**Lattice parameter b, density and lattice parameter a of crystals of space group Pmc2_1 that contain germanium from calculation**

For this numerical experiment the lattice parameter b, density and lattice parameter a of 8 crystals of space group Pmc2_1 that contain germanium were calculated with r2SCAN+rVV10, using the unnamed plane-wave code, and the results are collected in the following table.

| crystal | b (Å) | density (g/cm³) | a (Å) |
|---|---|---|---|
| NiIrGe2 | 6.002 | 11.5 | 3.5066 |
| NiPtGe2 | 5.996 | 11.3 | 3.5572 |
| Th2SiGe | 5.925 | 9.4 | 4.2489 |
| NiPdGe2 | 6.040 | 8.9 | 3.4904 |
| CoNiGe2 | 5.878 | 8.4 | 3.3761 |
| Ni2SiGe | 5.671 | 7.2 | 3.4052 |
| GeSnSe2 | 4.584 | 5.7 | 3.9521 |
| Ge2SeS | 4.494 | 4.8 | 3.7063 |

Sorting the crystals by lattice parameter b does not bring their lattice parameter a into any recognizable order.